# Calculated mean nearest-neighbour distance and surface energy for films with (11-20) faces that contain phosphorus

Below are 13 films with (11-20) faces that contain phosphorus with their mean nearest-neighbour distance and surface energy, all computed at the PET-MAD-S 1.6 level using UPET 0.3.1.

| crystal | crystal structure | film | mean nearest-neighbour distance (Å) | surface energy (J/m²) |
|---|---|---|---|---|
| Al3AsP2(11-20) | P3m1 | 7.8 Å | 2.348 | 0.920 |
| Ca2PI(11-20) | R-3m | 12.9 Å | 2.906 | 0.784 |
| In2SbP(11-20) | P3m1 | 8.9 Å | 2.601 | 0.403 |
| Ga2AsP(11-20) | R3m | 7.8 Å | 2.362 | 0.744 |
| Mg2PBr(11-20) | R3m | 16.9 Å | 2.465 | 0.439 |
| TlAuP2(11-20) | R3m | 6.1 Å | 2.366 | 0.311 |
| InBP2(11-20) | R3m | 5.5 Å | 2.071 | 0.329 |
| AlIn4As4P(11-20) | R3m | 4.3 Å | 2.509 | 0.527 |
| NaSnP(11-20) | P6_3mc | 7.7 Å | 2.637 | 0.644 |
| In3As2P(11-20) | P3m1 | 8.6 Å | 2.575 | 0.602 |
| NbP(11-20) | WC type | 10.0 Å | 2.505 | 2.504 |
| GaInP2(11-20) | P3m1 | 8.0 Å | 2.382 | 0.640 |
| TiP(11-20) | P6_3/mmc | 6.9 Å | 2.387 | 1.732 |

In this table, surface energy and mean nearest-neighbour distance show no clear relation.